For 10 crystals of space group P4/mmm, the density and volume per atom given below were calculated with SevenNet-l3i5, using SevenNet 0.13.0. The mean atomic mass is determined by the formula and requires no calculation. Whether each of these crystals can be prepared is not determined by such calculations. Some are known only as theoretical structures.

| crystal | mean atomic mass (u) | density (g/cm³) | volume per atom (Å³) |
|---|---|---|---|
| LiGa2Pd | 63.2 | 7.1 | 14.749 |
| TiAlCo2 | 48.2 | 6.4 | 12.462 |
| Al2RhRu | 64.5 | 8.0 | 13.434 |
| Ba2CuHgO4 | 75.3 | 6.6 | 18.928 |
| TlBiTeSe | 155.0 | 8.1 | 31.593 |
| SrMgF4 | 31.3 | 3.8 | 13.547 |
| MoSiGe | 65.6 | 7.5 | 14.610 |
| YTiAl2O6 | 28.7 | 4.9 | 9.795 |
| Ca2CdNiO6 | 34.7 | 4.5 | 12.681 |
| Ba2MnCdO4 | 63.3 | 5.9 | 17.902 |

The density ranges from 3.8 g/cm³ for SrMgF4 to 8.1 g/cm³ for TlBiTeSe. Where the mean atomic mass is higher, the density is mostly higher too.

Ba2CuHgO4 and Al2RhRu are one exception. Ba2CuHgO4 has the higher mean atomic mass of the two, 75.3 u compared with 64.5 u, while its density, 6.6 g/cm³, is lower than that of Al2RhRu, 8.0 g/cm³. Although its atoms are heavier, Ba2CuHgO4 is the less dense of the two because they occupy more space, with a volume per atom of 18.928 Å³ against 13.434 Å³ for Al2RhRu. Al2RhRu and Ba2MnCdO4 differ little in mean atomic mass, 64.5 u compared with 63.3 u, but considerably in density, 8.0 g/cm³ compared with 5.9 g/cm³. Among the crystals, the 4 that contain oxygen average 5.5 g/cm³ in density, against 6.8 g/cm³ for the remainder.